### Crystals that contain germanium: minimum direct gaps

Computed with LAK (VASP 6.6.1): minimum direct gaps for 14 crystals that contain germanium. All structures had been relaxed with rev-vdW-DF2 before these runs. The mean atomic mass is not a computed result, it follows from the formula.

```
crystal     structure  mean atomic mass (u)  minimum direct gap (eV)
Ti2GePbO6        P4mm                 47.16                    2.994
Ge3Sn5O8         P4mm                 58.71                    1.816
GePbI2Br2        R-3m                115.57                    1.782
GePbI2Cl2        R-3m                100.75                    1.676
GeS              Pnma                 52.34                    1.546
Ge2SeS         P2_1/m                 64.07                    1.437
Ge2SeS         Pmn2_1                 64.07                    1.435
Zn3GeO4           R3m                 41.60                    1.431
Sc2Ge2O5        P-3m1                 35.02                    1.286
MgCdGe2O4        P4mm                 43.25                    1.267
Sc2Ge2Se5       P-3m1                 70.00                    1.162
Ge4SnTe4Se        R3m                 99.86                    0.643
GeSb2Te2S2        R3m                 90.78                    0.278
GeBiSbTe4         R3m                130.54                    0.244
```

Ti2GePbO6 has the largest minimum direct gap (2.994 eV), GeBiSbTe4 the smallest (0.244 eV). I see no consistent link between the mean atomic mass and the minimum direct gap in these data. The minimum direct gap averages 0.388 eV over the 3 crystals that contain tellurium and 1.621 eV over the rest.